The table lists the density and volume per atom of 6 elemental crystals, calculated with SevenNet-l3i5+D3(BJ) in SevenNet.

```
crystal	structure	density (g/cm³)	volume per atom (Å³)
N	Pa-3	1.11	20.9
C	Ia-3	3.62	5.5
Se	P3_121	5.18	25.3
Ge	P6_3/mmc	5.22	23.1
As	R-3m	5.84	21.3
Te	P3_121	6.57	32.2
```

Te has the largest volume per atom, 32.2 Å³, while C has the smallest, 5.5 Å³. In most pairs, the crystal with the larger volume per atom also has the higher density. The tendency fails for Se and As. Although Se has the larger volume per atom, 25.3 Å³ against 21.3 Å³, its density of 5.18 g/cm³ is lower than the 5.84 g/cm³ of As. Density is the mean atomic mass divided by the volume per atom. With mass in u and volume in Å³, multiplying by 1.6605 gives g/cm³.